For 12 crystals of space group P3m1 I computed the densities of states near the Fermi level with rSCAN. The calculations were carried out in Quantum ESPRESSO, and the table summarizes the results. The crystal structures were relaxed beforehand with PBE. The mean atomic mass column requires no calculation, as it is determined by the formula of each crystal.

```json
[
  {"crystal": "NiRu", "DOS within 0.2 eV of the Fermi level (states/eV per atom)": 1.26, "mean atomic mass (u)": 79.9},
  {"crystal": "RuMo", "DOS within 0.2 eV of the Fermi level (states/eV per atom)": 0.84, "mean atomic mass (u)": 98.5},
  {"crystal": "HfCuN2", "DOS within 0.2 eV of the Fermi level (states/eV per atom)": 0.83, "mean atomic mass (u)": 67.5},
  {"crystal": "Ni2Pt2MoSi4", "DOS within 0.2 eV of the Fermi level (states/eV per atom)": 0.62, "mean atomic mass (u)": 79.5},
  {"crystal": "TaCr4CN4", "DOS within 0.2 eV of the Fermi level (states/eV per atom)": 0.57, "mean atomic mass (u)": 45.7},
  {"crystal": "TaC", "DOS within 0.2 eV of the Fermi level (states/eV per atom)": 0.48, "mean atomic mass (u)": 96.5},
  {"crystal": "CoNi2Pt2Si4", "DOS within 0.2 eV of the Fermi level (states/eV per atom)": 0.46, "mean atomic mass (u)": 75.4},
  {"crystal": "Ni2Pt2IrSi4", "DOS within 0.2 eV of the Fermi level (states/eV per atom)": 0.40, "mean atomic mass (u)": 90.2},
  {"crystal": "NbRuN2", "DOS within 0.2 eV of the Fermi level (states/eV per atom)": 0.40, "mean atomic mass (u)": 55.5},
  {"crystal": "Ni2Pt2RuSi4", "DOS within 0.2 eV of the Fermi level (states/eV per atom)": 0.39, "mean atomic mass (u)": 80.1},
  {"crystal": "TaNb4CN4", "DOS within 0.2 eV of the Fermi level (states/eV per atom)": 0.29, "mean atomic mass (u)": 62.1},
  {"crystal": "TaNbN2", "DOS within 0.2 eV of the Fermi level (states/eV per atom)": 0.24, "mean atomic mass (u)": 75.5}
]
```

Of the crystals in the table, NiRu has the highest density of states near the Fermi level, 1.26 states/eV per atom, and TaNbN2 has the lowest, 0.24 states/eV per atom. In this table I find no clear relation between the density of states near the Fermi level and the mean atomic mass. The crystals RuMo and HfCuN2 have nearly the same density of states near the Fermi level, 0.84 states/eV per atom and 0.83 states/eV per atom, yet their mean atomic masses differ clearly, 98.5 u against 67.5 u. Of the crystals in the table, 3 contain niobium. Their density of states near the Fermi level averages 0.31 states/eV per atom, against 0.65 states/eV per atom for all others.